In the table below are the surface energy and net spin moment per atom of 13 films that contain cobalt. These values were not taken from elsewhere but calculated by us with PBEsol in Quantum ESPRESSO 7.5.

| crystal | crystal structure | film | surface energy (J/m²) | net moment per atom (μB) |
|---|---|---|---|---|
| Fe4Co(001) | I4/mmm | 21.1 Å | 3.07 | 2.4 |
| FeCo(110) | CsCl type | 8.0 Å | 2.66 | 2.3 |
| Fe2Co5(100) | C2/m | 8.1 Å | 2.72 | 2.0 |
| FeCo3(001) | C2/c | 8.1 Å | 2.53 | 1.9 |
| Fe2CoAu(110) | Pmmm | 6.4 Å | 1.92 | 1.8 |
| Co3Pd(100) | Imm2 | 5.1 Å | 2.50 | 1.5 |
| Co2Pd(001) | Immm | 11.9 Å | 2.83 | 1.4 |
| CoNi(11-20) | R-3m | 3.7 Å | 2.80 | 1.3 |
| CoPd(001) | C2/m | 8.7 Å | 2.15 | 1.1 |
| CoF2(100) | rutile | 11.5 Å | 0.67 | 1.0 |
| CoCu(11-20) | R-3m | 7.4 Å | 2.37 | 0.8 |
| AlCo2Pt(110) | Pmmm | 6.4 Å | 1.80 | 0.8 |
| CoS2(001) | Pa-3 | 5.4 Å | 0.65 | 0.3 |

The highest surface energy in the table belongs to Fe4Co(001) (3.07 J/m²), and the lowest to CoS2(001) (0.65 J/m²). On the whole, crystals with a larger net spin moment per atom also tend to have a higher surface energy, although the trend is not without exceptions. The comparison between FeCo(110) and Co2Pd(001) runs the other way. Although the net spin moment per atom of FeCo(110) is larger, at 2.3 μB against 1.4 μB, its surface energy is lower, at 2.66 J/m² against 2.83 J/m².